**Calculated volume per atom, formation energy and net spin moment per atom outside the frozen 4f shells of crystals of space group C2/c**

This table gathers volume per atom, formation energy and net spin moment per atom outside the frozen 4f shells for 13 crystals of space group C2/c. All of them came from PBE calculations run in VASP.

| crystal | volume per atom (Å³) | formation energy (eV/atom) | net moment per atom, without frozen 4f (μB) |
|---|---|---|---|
| ErMn2C2 | 11.5 | -0.07 | 0.61 |
| HoFe8Pb3 | 16.7 | 0.31 | 1.52 |
| Pr2Fe3B4C2 | 10.9 | -0.10 | 0.25 |
| DyNi2B2 | 12.1 | -0.56 | 0.00 |
| SmNi2B2 | 12.5 | -0.52 | 0.00 |
| La3Er2Mn2 | 28.0 | 0.18 | 0.46 |
| TbMn8Ge3 | 13.8 | -0.14 | 0.69 |
| NdFe2Ni6Ge3 | 13.4 | -0.31 | 0.45 |
| Na2NdMnP2 | 23.6 | -0.50 | 0.00 |
| Ho2Mn2In | 21.1 | 0.00 | 0.71 |
| Tb2Co3Si5 | 14.9 | -0.77 | 0.03 |
| PrFe4P6 | 14.1 | -0.43 | 0.00 |
| Tb2TlCo2 | 20.4 | -0.20 | 0.14 |

Broadly, the crystals with the higher formation energies were also those with the larger net spin moments per atom outside the frozen 4f shells. Not every pair followed this tendency. Na2NdMnP2 had the higher formation energy (-0.50 eV/atom against -0.77 eV/atom for Tb2Co3Si5), yet its net spin moment per atom outside the frozen 4f shells was smaller: 0.00 μB against 0.03 μB.